Calculated electron affinity, band gap and ionisation energy of films with (11-20) faces

These are my PBE results from the unnamed code for 10 films with (11-20) faces, listing the electron affinity, band gap and ionisation energy of each.

```
crystal              crystal structure             film  electron affinity (eV)  band gap (eV)  ionisation energy (eV)
MgTiO3(11-20)                      R-3            7.6 Å                   4.006            2.8                    6.81
NaHClF(11-20)                      R3m            6.1 Å                   2.026            4.8                    6.80
MgZn4S5(11-20)                     R3m            3.9 Å                   3.229            3.0                    6.25
MgZnSe2(11-20)                    P3m1            8.3 Å                   3.681            2.4                    6.04
In2PN(11-20)                      P3m1            3.9 Å                   3.827            1.5                    5.34
AlGaIn2N4(11-20)                  P3m1            8.4 Å                   4.516            0.8                    5.31
Zn2Hg3Te3Se2(11-20)                R3m            8.9 Å                   4.318            0.9                    5.22
Al2InN3(11-20)                    P3m1            8.1 Å                   4.104            1.0                    5.14
Ga2InSbAs2(11-20)                 P3m1            4.3 Å                   3.764            1.3                    5.07
SiGe(11-20)                   wurtzite  7.9 Å, H-capped                   3.082            1.7                    4.79
```

In general, the electron affinity goes down as the band gap goes up. Where the band gap is larger, the electron affinity tends to be smaller. One case that doesn't fit is MgTiO3(11-20) compared with Ga2InSbAs2(11-20). The band gap of MgTiO3(11-20) is 2.8 eV and that of Ga2InSbAs2(11-20) is 1.3 eV, but the electron affinity of MgTiO3(11-20) (4.006 eV) is larger than the 3.764 eV of Ga2InSbAs2(11-20). I get a mean electron affinity of 4.149 eV for the 3 crystals that contain nitrogen and 3.444 eV for all others.